Formation energy and density of states near the Fermi level of crystals of space group Cmmm that contain palladium

For 7 crystals of space group Cmmm that contain palladium, the table gives the formation energy and density of states near the Fermi level as calculated with PBE in SIESTA 5.4.2. The mean atomic mass column is derived from the formula, not computed.

```
crystal   formation energy (eV/atom)  DOS within 0.2 eV of the Fermi level (states/eV per atom)  mean atomic mass (u)
LaGa2Pd                        -0.75                                                      0.630                 96.19
MgPdF4                         -2.40                                                      0.835                 34.45
Fe2CoPd                         0.03                                                      0.897                 69.26
Fe4Co3Pd                       -0.03                                                      0.941                 63.32
Fe3Co2Pd                        0.00                                                      0.945                 65.30
AgPd3                          -0.02                                                      1.124                106.78
Co2NiPd                         0.08                                                      1.187                 70.74
```

At 0.08 eV/atom, the formation energy of Co2NiPd is the highest in the table. At -2.40 eV/atom, that of MgPdF4 is the lowest. Formation energy and density of states near the Fermi level mostly rise together: a higher formation energy usually means a higher density of states near the Fermi level. Fe2CoPd goes against this: its formation energy is higher than that of AgPd3 (0.03 eV/atom against -0.02 eV/atom), yet its density of states near the Fermi level is lower (0.897 states/eV per atom against 1.124 states/eV per atom). Of the crystals, 4 contain cobalt. Their mean formation energy is 0.02 eV/atom, against -1.06 eV/atom for the others.